### A table of change in volume per atom and distance to the site's neighbours for point defects in crystals that contain silicon

The change in volume per atom and distance to the site's neighbours in this table came from MACE-MPA-0 calculations run in MACE 0.3.16, one for each of the 9 point defects in crystals that contain silicon.

| crystal | crystal structure | defect | change in volume (%) | mean distance to neighbours (Å) |
|---|---|---|---|---|
| TiSiGe | Fdd2 | 25% Zr | 3.6 | 2.805 |
| Si4GeSnN8 | Pm | Al-doped, cell of 28 atoms | 1.5 | 1.836 |
| Si11Ge | P3m1 | In-doped, cell of 48 atoms | 1.0 | 2.539 |
| SiGe2 | C2/m | 25% Mn | 0.7 | 2.416 |
| Hf5Si3N | P6_3/mcm | Zr-doped, cell of 36 atoms | 0.2 | 2.763 |
| Si5Sn3 | R3m | 16.7% Sb, +1.6% biaxial strain in the (0001) plane | 0.1 | 2.705 |
| Si2GeSnC2 | Imm2 | Ga-doped, cell of 30 atoms | -0.3 | 2.005 |
| Mg2Si2AsP3 | C2 | 6.67% S | -0.4 | 2.466 |
| Si3Sn | C2/m | 25% Ga | -3.5 | 2.504 |

- Knowing the change in volume per atom of a crystal in this set told us little about its distance to the site's neighbours.
- For change in volume per atom, the range ran from -3.5 % for Si3Sn with 25% Ga up to 3.6 % for TiSiGe with 25% Zr.
- The 5 crystals that contain germanium had a mean change in volume per atom of 1.3 %, compared with -0.9 % for the others.